The following table presents calculated values of the Poisson's ratio and Young's modulus for 12 crystals of space group Fmm2. The calculations were performed in UPET 0.3.1 with PET-OMAD-S.

```
crystal      Poisson's ratio  Young's modulus (GPa)
NbWMoSi6               0.198                    346
Zr3HfGa2               0.285                    133
Mg2Hg2Te3Se            0.374                     29
Zr3WSi2                0.253                    216
Cs2TeBr3Cl3            0.279                     14
Al8Sb7As               0.264                     75
GaInAg2Te4             0.328                     47
Pb8Te7Se               0.336                     38
Al2In2SbAs3            0.288                     71
Mg2Zn2Te3Se            0.329                     44
Al2In2Sb3As            0.290                     63
W2MoSi4Ge2             0.195                    369
```

Of the crystals in the table, Mg2Hg2Te3Se has the highest Poisson's ratio (0.374) and W2MoSi4Ge2 the lowest (0.195). As a general tendency, rather than a rule, the crystals with a higher Poisson's ratio are those with a lower Young's modulus. Compared with Cs2TeBr3Cl3, GaInAg2Te4 has the higher Poisson's ratio (0.328 against 0.279) and nevertheless the higher Young's modulus (47 GPa against 14 GPa), contrary to the tendency.